Status of the energy above the bulk, layer spacing and mean nearest-neighbour distance calculations for sheets that contain sulfur

So far I have finished 9 sheets that contain sulfur. The table shows their energy above the bulk, layer spacing and mean nearest-neighbour distance, all calculated with r2SCAN+rVV10 in the unnamed plane-wave code.

```json
[
  {"crystal": "HgSO4", "form": "2 layers", "energy above the bulk (J/m²)": 0.847, "layer spacing (Å)": 4.76, "mean nearest-neighbour distance (Å)": 1.596},
  {"crystal": "AgBP2S6", "form": "2 layers", "energy above the bulk (J/m²)": 0.241, "layer spacing (Å)": 6.41, "mean nearest-neighbour distance (Å)": 2.039},
  {"crystal": "MnPS3", "form": "2 layers", "energy above the bulk (J/m²)": 0.269, "layer spacing (Å)": 6.51, "mean nearest-neighbour distance (Å)": 2.147},
  {"crystal": "Nb2S5", "form": "2 layers", "energy above the bulk (J/m²)": 0.251, "layer spacing (Å)": 5.95, "mean nearest-neighbour distance (Å)": 2.258},
  {"crystal": "MoS2", "form": "5 layers", "energy above the bulk (J/m²)": 0.378, "layer spacing (Å)": 6.21, "mean nearest-neighbour distance (Å)": 2.403},
  {"crystal": "Ge2SnSe3S3", "form": "3 layers", "energy above the bulk (J/m²)": 0.300, "layer spacing (Å)": 6.09, "mean nearest-neighbour distance (Å)": 2.495},
  {"crystal": "HfS2", "form": "4 layers", "energy above the bulk (J/m²)": 0.308, "layer spacing (Å)": 5.89, "mean nearest-neighbour distance (Å)": 2.542},
  {"crystal": "SnS", "form": "2 layers", "energy above the bulk (J/m²)": 0.531, "layer spacing (Å)": 5.61, "mean nearest-neighbour distance (Å)": 2.597},
  {"crystal": "Sb4Te4SeS", "form": "2 layers", "energy above the bulk (J/m²)": 0.293, "layer spacing (Å)": 10.25, "mean nearest-neighbour distance (Å)": 2.800}
]
```

Broadly, a crystal with a higher energy above the bulk has a smaller layer spacing in these results. The trend does not hold for MoS2 and Nb2S5. Although the energy above the bulk of MoS2 is higher (0.378 J/m² compared with 0.251 J/m²), its layer spacing of 6.21 Å is larger than the 5.95 Å of Nb2S5. Sb4Te4SeS and AgBP2S6 break the tendency as well. In my results Sb4Te4SeS has the higher energy above the bulk, 0.293 J/m² against 0.241 J/m² for AgBP2S6, while its layer spacing of 10.25 Å is larger than the 6.41 Å I obtained for AgBP2S6. I find the highest energy above the bulk for HgSO4, at 0.847 J/m², and the lowest energy above the bulk for AgBP2S6, at 0.241 J/m².